**A table of maximum gap near the Fermi level, change in volume per atom and distance to the site's neighbours for point defects in crystals that contain selenium**

Here we have 7 point defects in crystals that contain selenium. For each one the table gives the maximum gap near the Fermi level, change in volume per atom and distance to the site's neighbours. These are calculated values, from PBEsol runs in VASP.

```
crystal,crystal structure,defect,max. gap near the Fermi level (eV),change in volume (%),mean distance to neighbours (Å)
Cd6Se5S,Cm,20% Cl,0.45,2.5,2.74
MgZn2Se3,P3m1,"Al-doped, cell of 24 atoms",1.35,2.0,2.46
Zn2SeS,P3m1,16.7% Al,1.06,1.9,2.37
MgPb2SeS2,P-3m1,"25% As, +3% biaxial strain in the (0001) plane",0.35,1.0,2.87
VCu3Se4,P-43m,"Te-doped, cell of 32 atoms",0.76,1.0,2.53
SnSe2O6,P2_1/c,4.17% N,1.93,0.1,1.80
Ga2BiSe4,P4/nnc,"Al-doped, cell of 28 atoms",1.85,0.0,2.42
```

In this set, MgPb2SeS2 with 25% As has the largest distance to the site's neighbours: 2.87 Å. SnSe2O6 with 4.17% N lies at the other end, with 1.80 Å. The maximum gap near the Fermi level and the distance to the site's neighbours tend to move in opposite directions in this table. A crystal with a larger maximum gap near the Fermi level will most often have a smaller distance to the site's neighbours. A few may break the pattern. Here is a case that breaks the rule. Al-doped MgZn2Se3 has a maximum gap near the Fermi level of 1.35 eV, Zn2SeS with 16.7% Al one of 1.06 eV. So the maximum gap near the Fermi level is larger for Al-doped MgZn2Se3. Its distance to the site's neighbours is 2.46 Å, though, and that is larger than 2.37 Å for Zn2SeS with 16.7% Al. Look at the 3 crystals that contain sulfur. On average their distance to the site's neighbours is 2.66 Å. For all the others it is 2.30 Å.